The table below lists the band gap and effective electron mass of 8 crystals that contain selenium. All values were calculated with BLYP in VASP 6.6.1. The crystal structures used here had been relaxed beforehand with PBEsol.

| crystal | structure | band gap (eV) | electron mass (mₑ) |
|---|---|---|---|
| MnZn3Te3Se | Amm2 | 0.43 | 1.2 |
| P2Se5 | Fdd2 | 0.48 | 0.5 |
| LiGaSeS | Pmn2_1 | 0.74 | 0.3 |
| YCuSe2 | P2_1/c | 0.95 | 0.3 |
| La4Cu2AgAuSe8 | P2 | 1.11 | 0.4 |
| La2CuAgSe4 | Pma2 | 1.12 | 0.4 |
| NaLiIn2Se4 | C222_1 | 1.51 | 0.2 |
| NaLiGa2Se4 | C222_1 | 1.94 | 0.3 |

NaLiGa2Se4 came out with the largest band gap, 1.94 eV, and MnZn3Te3Se with the smallest band gap, 0.43 eV. I found that a larger band gap usually went together with a smaller effective electron mass. An exception to this was La2CuAgSe4: its band gap (1.12 eV) was larger than that of LiGaSeS (0.74 eV), but its effective electron mass (0.4 mₑ) was larger than that of LiGaSeS (0.3 mₑ). For the 3 crystals that contain lithium, the mean band gap came to 1.40 eV, compared with 0.82 eV for all the others.